**Surface energy and mean nearest-neighbour distance of films with (110) faces**

I calculated the surface energy and mean nearest-neighbour distance of 13 films with (110) faces with PET-OMat-S in UPET, and the table below lists the results.

| crystal | crystal structure | film | surface energy (J/m²) | mean nearest-neighbour distance (Å) |
|---|---|---|---|---|
| HfC(110) | rock salt | 4.9 Å | 3.5 | 2.24 |
| AlN(110) | rock salt | 11.5 Å | 3.1 | 1.97 |
| Ti2AlMo(110) | Heusler | 11.1 Å | 2.0 | 2.69 |
| CoGe(110) | C2/m | 3.6 Å | 1.3 | 2.28 |
| RuGe(110) | CsCl type | 4.3 Å | 1.3 | 2.59 |
| Al2Cu(110) | antifluorite | 16.4 Å | 1.3 | 2.49 |
| LaMgAlAu(110) | F-43m | 10.2 Å | 0.7 | 2.91 |
| InP(110) | zinc blende | 6.3 Å | 0.6 | 2.56 |
| MgZnTe2(110) | I-42d | 6.7 Å | 0.3 | 2.66 |
| ZnTe(110) | zinc blende | 4.3 Å | 0.2 | 2.60 |
| MgPb2Te2Se(110) | I4mm | 12.6 Å | 0.1 | 2.89 |
| Cs2Te3(110) | Cmc2_1 | 20.6 Å | 0.1 | 3.22 |
| CsRbPtCl6(110) | F-43m | 11.0 Å | 0.1 | 2.61 |

I split the table: the 4 crystals that contain tellurium average 0.2 J/m² in surface energy, the remaining ones 1.5 J/m². The surface energy and the mean nearest-neighbour distance tend to move in opposite directions in this table, although a few rows break the pattern. Ti2AlMo(110) and InP(110) do not fit the trend: surface energy 2.0 J/m² against 0.6 J/m², yet mean nearest-neighbour distance 2.69 Å against 2.56 Å, so the mean nearest-neighbour distance of Ti2AlMo(110) is larger.